Calculated effective hole mass and band gap for crystals that contain caesium

Here 8 crystals that contain caesium appear with their effective hole mass and band gap, each computed with rSCAN using GPAW. The calculations start from structures already relaxed with r2SCAN.

| crystal | structure | hole mass (mₑ) | band gap (eV) |
|---|---|---|---|
| CsPbI3 | cubic perovskite | 0.148 | 1.65 |
| CsGeI3 | R3m | 0.173 | 1.13 |
| CsPbICl2 | P4/mmm | 0.183 | 1.81 |
| CsKGe2I6 | R3m | 0.194 | 1.18 |
| CsPbCl3 | cubic perovskite | 0.208 | 2.38 |
| CsF | rock salt | 1.954 | 6.08 |
| Cs3AuTe | P6_3/mmc | 2.929 | 2.24 |
| Cs3AuS | P6_3/mmc | 3.581 | 2.00 |

The table shows a tendency for the effective hole mass to increase with the band gap. CsPbCl3 breaks the pattern relative to Cs3AuS. Its band gap is larger (2.38 eV against 2.00 eV), and still its effective hole mass is smaller (0.208 mₑ against 3.581 mₑ). Crystals that contain iodine (4 of them) reach a mean effective hole mass of 0.174 mₑ, against 2.168 mₑ for the rest.